Overview of lattice parameter a and density in crystals of space group I-42d

This table collects 6 crystals of space group I-42d. Their lattice parameter a and density were calculated with CP2K at the PBE+D4 level. The mean atomic mass column needs no calculation of its own, since the formula fixes it.

```json
[
  {"crystal": "MgSiN2", "mean atomic mass (u)": 20.10, "a (Å)": 4.6181, "density (g/cm³)": 3.13},
  {"crystal": "AlAgSe2", "mean atomic mass (u)": 73.20, "a (Å)": 5.9782, "density (g/cm³)": 4.99},
  {"crystal": "InAlSb2", "mean atomic mass (u)": 96.33, "a (Å)": 6.3584, "density (g/cm³)": 5.00},
  {"crystal": "InAgSe2", "mean atomic mass (u)": 95.16, "a (Å)": 6.1251, "density (g/cm³)": 5.65},
  {"crystal": "InCuSe2", "mean atomic mass (u)": 84.08, "a (Å)": 5.8005, "density (g/cm³)": 5.69},
  {"crystal": "InCuTe2", "mean atomic mass (u)": 108.39, "a (Å)": 6.2412, "density (g/cm³)": 5.91}
]
```

Of all entries, MgSiN2 has the lowest density and InCuTe2 the highest, at 3.13 g/cm³ and 5.91 g/cm³ respectively. Looking at mean atomic mass and density side by side, most crystals with a higher mean atomic mass also show a higher density.

The trend does not hold for InAlSb2 and InCuSe2. InAlSb2 has a higher mean atomic mass than InCuSe2 (96.33 u and 84.08 u). Its density of 5.00 g/cm³ is still lower than the 5.69 g/cm³ of InCuSe2. The density of InAlSb2 is lower than that of InCuSe2 even though its atoms are heavier. The reason is the volume per atom, which is 32.0 Å³ for InAlSb2 and 24.6 Å³ for InCuSe2.